For 10 crystals that contain indium the density and volume per atom were computed with HSEsol, using the unnamed code, and the results are listed below. Keep in mind that the average atomic mass is simply worked out from the formula and involves no calculation of the crystal.

\begin{tabular}{lrrrr}
\hline
crystal & structure & density (g/cm³) & volume per atom (Å³) & mean atomic mass (u) \\
\hline
InP & zinc blende & 4.837 & 25.03 & 73 \\
LiInSn & half-Heusler & 6.068 & 21.94 & 80 \\
In5Au6Bi & R32 & 12.251 & 22.19 & 164 \\
V2In & I4/mmm & 7.848 & 15.28 & 72 \\
InAu & NiAs type & 11.944 & 21.67 & 156 \\
Y3InO6 & R3 & 5.787 & 13.70 & 48 \\
InBi & P4/nmm & 9.151 & 29.38 & 162 \\
In2BiSb & P4mm & 8.147 & 28.55 & 140 \\
InAgO2 & R-3m & 7.370 & 14.35 & 64 \\
InAu6Bi5 & R32 & 13.338 & 24.29 & 195 \\
\hline
\end{tabular}

- In most cases, a crystal whose volume per atom is larger also has a mean atomic mass that is higher.
- The trend does not hold everywhere. InP has a larger volume per atom than InAu (25.03 Å³ vs. 21.67 Å³), and still its mean atomic mass (73 u) is lower than that of InAu (156 u).
- In2BiSb and In5Au6Bi are another exception: In2BiSb has the larger volume per atom of the two (28.55 Å³ against 22.19 Å³), yet its mean atomic mass is lower, at 140 u compared with 164 u for In5Au6Bi.
- Splitting the table helps here: the 4 crystals that contain bismuth average 26.10 Å³ in volume per atom, the others 18.66 Å³.